### Maximum shift of a host atom and defect formation energy, point defects in crystals that contain aluminium

Below are maximum shift of a host atom and defect formation energy of 13 point defects in crystals that contain aluminium. All values were calculated with PET-OMat-S in UPET.

| crystal | crystal structure | defect | max. shift of a host atom (Å) | defect formation energy (eV) |
|---|---|---|---|---|
| Al7Ga | Cmmm | Ga-on-Al antisite (next to 12 Al), cell of 32 atoms | 0.02 | 0.12 |
| AlInIr6 | P4/mmm | Ir-on-Al antisite, cell of 32 atoms | 0.05 | 0.78 |
| Al3In3As5P | P3m1 | As-on-In antisite (site 3 of 3), cell of 36 atoms | 0.08 | 1.39 |
| Mg3AlPt2 | Fd-3m | Mg vacancy, cell of 23 atoms | 0.09 | 1.81 |
| AlSb | wurtzite | Al-on-Sb antisite, +1% biaxial strain in the (0001) plane, cell of 36 atoms | 0.11 | 1.90 |
| Al3Ni4Sn | Im-3m | Al-on-Ni antisite, cell of 32 atoms | 0.12 | 1.91 |
| Al2Ga3AsP4 | Cm | Ga-on-P antisite (site 3 of 4), cell of 30 atoms | 0.16 | 3.14 |
| AlInO3 | R3c | H interstitial, cell of 41 atoms | 0.16 | 1.38 |
| LiAlSn2O6 | R3 | Li-on-Sn antisite (site 1 of 2), cell of 40 atoms | 0.38 | 4.58 |
| Al6InAs2P5 | Imm2 | P vacancy (site 1 of 5), cell of 27 atoms | 0.63 | 3.84 |
| AlGa2Sb2P | P3m1 | Sb vacancy (next to 3 Al and 1 Ga), cell of 23 atoms | 0.89 | 2.70 |
| Al4Sb3P | P-43m | Sb interstitial, cell of 33 atoms | 1.26 | 2.81 |
| AlIn2P3 | P3m1 | Ar interstitial, cell of 25 atoms | 1.41 | 4.18 |

On the whole, maximum shift of a host atom follows defect formation energy: the higher the defect formation energy, the larger the maximum shift of a host atom, with exceptions. The Li-on-Sn antisite in LiAlSn2O6 and the Sb interstitial in Al4Sb3P go against this: the Li-on-Sn antisite in LiAlSn2O6 has the higher defect formation energy (4.58 eV against 2.81 eV) but the smaller maximum shift of a host atom (0.38 Å against 1.26 Å). A further exception is the Al-on-Sb antisite in AlSb versus the H interstitial in AlInO3. Despite the higher defect formation energy of the Al-on-Sb antisite in AlSb, 1.90 eV against 1.38 eV, its maximum shift of a host atom is smaller, 0.11 Å against 0.16 Å. The defect formation energy of the Li-on-Sn antisite in LiAlSn2O6, 4.58 eV, is the highest in the table. That of the Ga-on-Al antisite in Al7Ga, 0.12 eV, is the lowest. Crystals that contain phosphorus (6 of them) average 3.01 eV in defect formation energy. The others average 1.78 eV.